The table lists the density of states near the Fermi level and work function of 8 films that contain germanium. All values were calculated with LDA in CP2K 2026.2. All structures had already been relaxed with PBEsol. This is a different method from the one used for the values.

```
crystal,crystal structure,film,DOS within 0.2 eV of the Fermi level (states/eV per atom),work function (eV)
Ni2SiGe(110),Pmm2,9.0 Å,0.29,4.783
Si2GeC(11-20),P3m1,5.2 Å,0.25,4.777
Si3Ge2C(100),I-4m2,9.1 Å,0.25,4.754
SiGe6C(11-20),P3m1,5.7 Å,0.38,4.693
Fe5Ge3Sn2(10-10),–,"7 Å, Sn at the surface",0.83,4.520
MnGe(001),P2_13,7.0 Å,0.73,4.190
MgMnGe(100),P4/nmm,3.8 Å,0.71,4.020
La5Al3Ga2Ge5(110),–,"8 Å, Ga at the surface",0.46,3.740
```

As a rule, a higher density of states near the Fermi level goes with a smaller work function in this table. Compare Fe5Ge3Sn2(10-10) with La5Al3Ga2Ge5(110). The density of states near the Fermi level is higher for Fe5Ge3Sn2(10-10) (0.83 states/eV per atom against 0.46 states/eV per atom). The work function is larger for Fe5Ge3Sn2(10-10) (4.520 eV against 3.740 eV). This runs against the tendency. No crystal in the table has a work function above that of Ni2SiGe(110), which is 4.783 eV. None has a work function below that of La5Al3Ga2Ge5(110), which is 3.740 eV.